This step of the workflow collects the density of states near the Fermi level and volume per atom of 12 crystals that contain iodine, each calculated with PBEsol using GPAW 26.7.0.

| crystal | structure | DOS within 0.2 eV of the Fermi level (states/eV per atom) | volume per atom (Å³) |
|---|---|---|---|
| SrPI | I4mm | 0.21 | 33.015 |
| Cs2LiAsI6 | P4/mmm | 0.35 | 38.907 |
| K2WI3Br3 | R3m | 1.01 | 34.248 |
| ScBi2S4I | P4/mmm | 0.16 | 32.532 |
| InCuI4 | R-3m | 0.95 | 33.510 |
| LuI2 | fluorite | 0.74 | 32.845 |
| CsCuI3 | P6_3/mmc | 0.74 | 35.029 |
| NaCuICl | P4/mmm | 0.12 | 23.084 |
| Cs2PbI5Br | I4mm | 0.33 | 42.401 |
| ScAs2S4I | P4/mmm | 0.30 | 26.727 |
| AlCuIN | R3m | 0.36 | 18.033 |
| Mn2PI | P3m1 | 0.84 | 22.796 |

Looking at the density of states near the Fermi level column, K2WI3Br3 comes out on top with 1.01 states/eV per atom and NaCuICl at the bottom with 0.12 states/eV per atom. There is no clear connection here between the volume per atom and the density of states near the Fermi level. For SrPI the volume per atom is 33.015 Å³, and for InCuI4 it is 33.510 Å³, which is almost the same. The density of states near the Fermi level, on the other hand, is 0.21 states/eV per atom for SrPI and 0.95 states/eV per atom for InCuI4.